The density and volume per atom below are computed values. We got them with SCAN in VASP 6.6.1, for 9 crystals of space group Pm-3m. Everything is calculated except the mean atomic mass. That one you read off the formula.

| crystal | density (g/cm³) | mean atomic mass (u) | volume per atom (Å³) |
|---|---|---|---|
| Ca3PCl3 | 2.349 | 37 | 26.005 |
| Ti3VN4 | 5.512 | 31 | 9.437 |
| CaB6 | 2.474 | 15 | 10.061 |
| Ga3AlAs4 | 5.962 | 67 | 18.655 |
| Ca4Te3S | 3.950 | 72 | 30.222 |
| Ba4Te3S | 4.835 | 121 | 41.394 |
| Sr4Te3S | 4.494 | 96 | 35.349 |
| Hf4C3N | 13.178 | 96 | 12.034 |
| As | 6.354 | 75 | 19.579 |

- Now compare the volume per atom with the mean atomic mass. A larger volume per atom mostly comes with a higher mean atomic mass.
- But look at Ca3PCl3 and Hf4C3N. Ca3PCl3 has the larger volume per atom, 26.005 Å³ against 12.034 Å³. Yet its mean atomic mass is lower: 37 u against 96 u.
- The volume per atom runs from 9.437 Å³ for Ti3VN4 up to 41.394 Å³ for Ba4Te3S.
- Take Ca4Te3S 30.222 Å³, Sr4Te3S 35.349 Å³, Ba4Te3S 41.394 Å³. One element swaps for the next one down the group. The volume per atom rises each time.